The minimum direct gap, ionisation energy and electron affinity of films with (11-20) faces

Listed below are the minimum direct gap, ionisation energy and electron affinity of 9 films with (11-20) faces, as calculated in CP2K with PBE+D3(BJ). Structural relaxation had been carried out beforehand with LDA, and the resulting structures were used without further change.

| crystal | crystal structure | film | minimum direct gap (eV) | ionisation energy (eV) | electron affinity (eV) |
|---|---|---|---|---|---|
| La2AlGaO6(11-20) | R-3 | 8.1 Å | 3.4 | 6.20 | 2.9 |
| ZnTe(11-20) | wurtzite | 6.4 Å | 2.4 | 5.20 | 3.2 |
| Cd2TeS(11-20) | P3m1 | 8.6 Å | 1.7 | 5.48 | 3.8 |
| Hg2TeSe(11-20) | P3m1 | 4.4 Å | 1.6 | 5.19 | 3.6 |
| LiBSe2(11-20) | P3m1 | 7.0 Å | 1.5 | 4.75 | 3.4 |
| ZnSiN2(11-20) | R3m | 4.5 Å | 1.4 | 5.50 | 4.5 |
| Al4C3(11-20) | R-3m | 8.3 Å | 1.2 | 4.63 | 3.7 |
| GaInSb2(11-20) | R3m | 8.9 Å | 1.0 | 4.56 | 3.9 |
| Hg3TeS2(11-20) | P3m1 | 8.5 Å | 0.7 | 5.13 | 4.4 |

- Crystals with a larger minimum direct gap tend to have a smaller electron affinity, although the relation is not strict.
- The tendency does not hold for Cd2TeS(11-20) and LiBSe2(11-20). The minimum direct gap is 1.7 eV for Cd2TeS(11-20) and 1.5 eV for LiBSe2(11-20), but the electron affinity of Cd2TeS(11-20), 3.8 eV, is larger than the 3.4 eV of LiBSe2(11-20).
- Of the crystals in the table, La2AlGaO6(11-20) has the largest minimum direct gap (3.4 eV) and Hg3TeS2(11-20) the smallest (0.7 eV).